**Calculated band gap and effective electron mass of crystals that contain rubidium**

The table lists the band gap and effective electron mass of 7 crystals that contain rubidium. The values were calculated with PBE+D3(BJ) in Quantum ESPRESSO.

| crystal | structure | band gap (eV) | electron mass (mₑ) |
|---|---|---|---|
| Rb3Sb | Fm-3m | 0.61 | 0.12 |
| Rb4SrSe2F2 | P4/mmm | 1.13 | 0.40 |
| RbNaBr2O8 | R3m | 2.23 | 0.71 |
| RbNaI2O8 | R3m | 2.43 | 0.88 |
| RbI | rock salt | 3.92 | 0.34 |
| RbBr | rock salt | 4.36 | 0.37 |
| RbNaCl2O8 | R3m | 4.53 | 0.64 |

These crystals show no clear trend in the effective electron mass with the band gap. Down the group, the band gap changes direction: RbNaCl2O8 4.53 eV, RbNaBr2O8 2.23 eV, RbNaI2O8 2.43 eV.